Calculated density of states near the Fermi level, formation energy and mean nearest-neighbour distance of crystals that contain tantalum

Listed here are 12 crystals that contain tantalum with their density of states near the Fermi level, formation energy and mean nearest-neighbour distance, calculated at the vdW-DF-cx level using SIESTA 5.4.2. The mean atomic mass in the table is not a result of the calculations but follows from the chemical formula.

```
crystal,DOS within 0.2 eV of the Fermi level (states/eV per atom),formation energy (eV/atom),mean nearest-neighbour distance (Å),mean atomic mass (u)
TaNbC2 (R-3m),0.3,-0.723,2.22,74.47
HfTa2Nb2N5 (R-3m),0.4,-1.502,2.20,79.62
ZrTa2Nb2N5 (R-3m),0.4,-1.522,2.20,70.90
TiTa2Nb2N5 (R-3m),0.5,-1.522,2.17,66.56
Ti3TaSi4 (Pm),0.5,-0.740,2.48,54.61
Ta2VP3 (P-6),0.5,-0.320,2.41,84.29
Ti3TaSi3Ge (Pm),0.6,-0.474,2.59,60.18
TaMoTe4 (Pm),0.6,-0.271,2.76,131.22
TaC (P-62m),0.7,-0.201,2.16,96.48
TaS2 (P6_3/mmc),0.8,-1.303,2.47,81.69
TaIrWMo (F-43m),1.0,-0.093,2.74,163.24
La2ScTa (Pmm2),1.3,0.450,3.21,125.93
```

Among these crystals, the density of states near the Fermi level reaches its maximum of 1.3 states/eV per atom for La2ScTa and its minimum of 0.3 states/eV per atom for TaNbC2. As a tendency, the formation energy and the density of states near the Fermi level rise together: the crystals whose formation energy is higher are mostly those whose density of states near the Fermi level is higher. Compared with TiTa2Nb2N5, TaNbC2 has a higher formation energy, -0.723 eV/atom against -1.522 eV/atom. Its density of states near the Fermi level, however, is lower: 0.3 states/eV per atom for TaNbC2 and 0.5 states/eV per atom for TiTa2Nb2N5. Ta2VP3 and TaS2 form another exception. In my results the formation energy of Ta2VP3 is -0.320 eV/atom and that of TaS2 is -1.303 eV/atom, making it the higher formation energy of the two. The density of states near the Fermi level of Ta2VP3, however, is 0.5 states/eV per atom, which is lower than the 0.8 states/eV per atom found for TaS2. The 4 crystals that contain niobium have a mean density of states near the Fermi level of 0.4 states/eV per atom, and the others one of 0.8 states/eV per atom.